Crystals of four elements: volume per atom and formation energy

Below are 10 crystals of four elements. Their volume per atom and formation energy were calculated using PET-OMAD-S as implemented in UPET 0.3.1. The mean atomic mass column is derived from the formula and is not a result of the runs.

```
crystal,structure,mean atomic mass (u),volume per atom (Å³),formation energy (eV/atom)
Mg3ZnHg2Te6,P3m1,108.76,32.87,-0.509
AlGaIn3Sb5,Pm,105.00,32.19,-0.081
Al4Bi2SbP,P3m1,84.83,27.98,-0.036
Ga4In2Sb5N,P3m1,94.28,27.50,0.112
AlGa3As3P,Cm,61.49,22.08,-0.361
Y3Al2InN6,P3m1,43.30,14.95,-1.099
Sc3GaIn2N6,P31m,43.19,14.02,-0.983
YScAl2N4,C2/m,30.48,10.54,-1.527
YAl2GaN4,I4/mmm,33.58,10.48,-0.940
Al2B2PN3,Amm2,18.57,9.90,-0.521
```

The volume per atom ranges from 9.90 Å³ for Al2B2PN3 to 32.87 Å³ for Mg3ZnHg2Te6. The mean atomic mass generally follows the volume per atom: where one is larger, the other is usually higher. The tendency does not hold for Al4Bi2SbP against Ga4In2Sb5N: the volume per atom is larger for Al4Bi2SbP (27.98 Å³ against 27.50 Å³), whereas its mean atomic mass is lower (84.83 u against 94.28 u). The 6 crystals that contain nitrogen have a mean volume per atom of 14.56 Å³, against 28.78 Å³ for the rest.

These calculations say nothing about whether every crystal here can be made, and some are known only on paper.